# Table of density and formation energy for crystals of space group C2/m

This table contains 8 crystals of space group C2/m. Their density and formation energy were not taken from experiment but calculated with SevenNet-0 in SevenNet 0.13.0. The mean atomic mass listed in the table follows from the formula of each crystal rather than from the computed results.

```
crystal	density (g/cm³)	mean atomic mass (u)	formation energy (eV/atom)
Li2TaNbO6	5.1	38.4	-2.572
CdPb5Se6	7.8	135.2	-0.558
ScGa2In3N6	7.2	51.1	-0.199
AlGaO3	4.6	28.9	-2.454
Ti5SnP6	4.6	45.3	-0.962
Li2Se3C	3.2	43.8	-0.268
Al4GaN5	4.8	24.8	-1.057
ScBN2	3.7	20.9	-1.219
```

The highest formation energy in the table is found for ScGa2In3N6 (-0.199 eV/atom), the lowest for Li2TaNbO6 (-2.572 eV/atom). Crystals with a higher formation energy tend to have a higher mean atomic mass as well. An exception to this tendency is Al4GaN5: its formation energy is higher than that of Li2TaNbO6 (-1.057 eV/atom against -2.572 eV/atom), yet its mean atomic mass is lower (24.8 u against 38.4 u).